Crystals of space group Cm: calculated Debye temperature and shear modulus

We collect here the Debye temperature and shear modulus of 12 crystals of space group Cm. Each value was computed with PET-OMAD-S using UPET.

```
crystal      elastic Debye temperature (K)  shear modulus (GPa)
GeSn3Pb3                               142                   14
Si6Ge5Sn                               369                   40
Li2TiCu2S4                             333                   22
GaIn4BP6                               337                   37
Al2In6Sb7As                            207                   21
AlB3N4                                1357                  213
GeSn2Te3Se                             181                   18
TaNbMo4P6                              501                  109
GaIn3N4                                401                   58
LiSiGeN3                               753                   99
Si8Sn3C                                397                   43
Cd4TeSe2S                              179                   15
```

AlB3N4 shows the highest Debye temperature in the table, with 1357 K. GeSn3Pb3 lies at the other end, with 142 K. Where the shear modulus is higher, the Debye temperature is usually higher as well. The trend does not hold for TaNbMo4P6 relative to LiSiGeN3. The shear modulus is higher for TaNbMo4P6 (109 GPa) than for LiSiGeN3 (99 GPa). The Debye temperature of TaNbMo4P6 (501 K) is nonetheless lower than that of LiSiGeN3 (753 K). The mean Debye temperature is 837 K over the 3 crystals that contain nitrogen. Over all other crystals it is 294 K.